# Maximum atomic spin moment and volume per atom of crystals of four elements

Listed below are 8 crystals of four elements together with their maximum atomic spin moment and volume per atom, as obtained from calculations with PBE in VASP 6.6.1.

```
crystal	max. spin moment of an atom (μB)	volume per atom (Å³)
Tl2NiAuSn2 (Pna2_1)	0.00	24.3
CaCoCO2 (P4/mmm)	0.32	11.1
Hf6Al8Ga8Co7 (Fm-3m)	0.00	14.9
NbV6Ru6B8 (P6/m)	0.00	10.6
Na2V3MnO8 (R3)	4.24	11.5
MnFeNiPd (Pmmm)	3.50	13.1
CdCoC2O6 (R-3)	2.62	10.7
YCr3FeC (P6/mmm)	1.79	13.0
```

The maximum atomic spin moment and the volume per atom do not appear to be related in any systematic way for these crystals. These calculations do not establish that each of the crystals can be prepared, and some have so far been described only on paper.